Calculations with MACE-MPA-0, carried out in MACE 0.3.16, gave the maximum zone-centre phonon frequency without LO shift, Poisson's ratio and longitudinal speed of sound of 17 crystals of space group Imma shown in the table. Unlike the other columns, the mean atomic mass was derived from the chemical formula rather than from the calculations.

```
crystal	max. phonon at Γ, no LO shift (cm⁻¹)	Poisson's ratio	mean atomic mass (u)	longitudinal speed of sound (km/s)
ScPdIr	247	0.359	114.5	4.48
TaAlCu	438	0.273	90.5	5.59
YNiCu	215	0.345	70.4	4.39
ScCoPd	267	0.330	70.1	4.83
ScFePd	261	0.320	69.1	4.61
NbVMn	274	0.338	66.3	6.54
Hf2SiN4	765	0.302	63.0	6.09
Y2TaBiO7	955	0.282	61.8	5.96
ScInCdO4	579	0.339	48.0	5.79
LiTaTeO6	861	0.220	45.7	6.40
CaCeZr2O7	742	0.274	43.1	6.86
CuAgO4	575	0.402	39.2	3.10
MgGaInO4	611	0.301	39.0	6.52
Zr2SiN4	660	0.328	38.1	7.25
CrCu2O4	521	0.387	34.7	5.95
FeCoB2	792	0.252	34.1	8.01
LiPTeO6	914	0.217	29.1	8.01
```

The maximum zone-centre phonon frequency without LO shift tended to be lower where the Poisson's ratio was higher, with some exceptions. For CuAgO4 and ScFePd, the relation was reversed: CuAgO4 had the higher Poisson's ratio (0.402, compared with 0.320), yet its maximum zone-centre phonon frequency without LO shift (575 cm⁻¹) was higher than that of ScFePd (261 cm⁻¹). The highest Poisson's ratio in the set belonged to CuAgO4, at 0.402, while LiPTeO6 had the lowest Poisson's ratio, at 0.217. For the 3 crystals that contain tantalum, the Poisson's ratio averaged 0.258. The other crystals averaged 0.321.